## Data brief: surface energy and band gap of films with (11-20) faces that contain boron

For 7 films with (11-20) faces that contain boron, the surface energy and band gap were calculated with LDA using VASP 6.6.1. The results are tabulated below.

```
crystal,crystal structure,film,surface energy (J/m²),band gap (eV)
InBP2(11-20),R3m,3.6 Å,0.3,1.1
Al3BAs4(11-20),R3m,7.7 Å,0.7,0.8
GaBP2(11-20),R3m,7.0 Å,0.9,0.7
AlB3As2P2(11-20),R3m,5.1 Å,1.4,0.0
VBC(11-20),P-6m2,4.1 Å,2.3,0.0
MgB2(11-20),P6/mmm,7.6 Å,2.8,0.0
ZrB2(11-20),P6/mmm,6.3 Å,3.9,0.0
```

The surface energy was highest for ZrB2(11-20), with 3.9 J/m², and lowest for InBP2(11-20), with 0.3 J/m². The band gap mostly fell as the surface energy rose across the table.